## Calculated electron affinity, ionisation energy and minimum direct gap for single layers

Below are the electron affinity, ionisation energy and minimum direct gap of 10 single layers. They were calculated with GPAW, using PBEsol+D3(BJ). The crystal structures had been relaxed with PBEsol before these calculations.

```
crystal     electron affinity (eV)  ionisation energy (eV)  minimum direct gap (eV)
Na2SnH6O6                    1.985                    5.98                      4.0
Na2SnH6S6                    2.951                    5.65                      2.7
AgI                          3.229                    5.48                      2.3
Na2SnH6Se6                   3.440                    5.39                      2.0
AgBr                         4.382                    6.34                      2.0
Al2TeSe                      3.776                    5.57                      1.8
GeP                          4.067                    5.61                      1.7
Ga2TeSe                      3.672                    5.30                      1.6
SiP                          4.109                    5.75                      1.6
PbP                          4.710                    5.30                      0.6
```

- Crystals with a larger electron affinity mostly had a smaller minimum direct gap.
- One exception was AgBr: its electron affinity was larger than that of Ga2TeSe (4.382 eV against 3.672 eV), yet its minimum direct gap was larger (2.0 eV against 1.6 eV).
- Of the entries, 3 contain sodium. Their mean minimum direct gap was 2.9 eV, compared with 1.7 eV for the others.